# Project table of crystals of three elements with elastic constant C44, maximum zone-centre phonon frequency without LO shift and bulk modulus

Below are calculated elastic constant C44, maximum zone-centre phonon frequency without LO shift and bulk modulus for 14 crystals of three elements. The method throughout is LDA, and the code is VASP 6.6.1.

| crystal | structure | C44 (GPa) | max. phonon at Γ, no LO shift (cm⁻¹) | bulk modulus (GPa) |
|---|---|---|---|---|
| BaTiO3 | R3m | 54 | 510.7 | 144 |
| Si2Ge3C | I-4m2 | 80 | 547.1 | 103 |
| KNaTe | P4/nmm | 10 | 193.6 | 21 |
| Ta2VN3 | P-6 | 187 | 714.6 | 323 |
| Zn4SO7 | F-43m | 59 | 717.4 | 153 |
| LiAlAg2 | Heusler | 67 | 378.2 | 96 |
| In2SbAs | P-4m2 | 30 | 206.5 | 52 |
| Mg2AsI | P3m1 | 5 | 348.6 | 28 |
| SrGeS3 | cubic perovskite | 24 | 302.6 | 73 |
| Be2CuAs2 | P-3m1 | 35 | 465.5 | 102 |
| BaCa2Bi2 | P-3m1 | 25 | 176.6 | 32 |
| TiAsCl | P3m1 | 14 | 325.5 | 38 |
| Zn3Te2Se | P3m1 | 24 | 223.2 | 59 |
| YAlO3 | R-3 | 82 | 686.9 | 190 |

Of all the entries, Ta2VN3 has the highest bulk modulus, at 323 GPa, and KNaTe has the lowest, at 21 GPa. There is a rough trend in the table: a higher bulk modulus mostly comes with a higher elastic constant C44.

An exception to watch for is BaTiO3. Its bulk modulus of 144 GPa is above the 96 GPa of LiAlAg2, and still its elastic constant C44 (54 GPa) is lower than that of LiAlAg2 (67 GPa). Another case is Zn4SO7 against Si2Ge3C. With 153 GPa, Zn4SO7 has a higher bulk modulus than Si2Ge3C with 103 GPa, and still the elastic constant C44 of Zn4SO7, 59 GPa, is lower than that of Si2Ge3C, 80 GPa.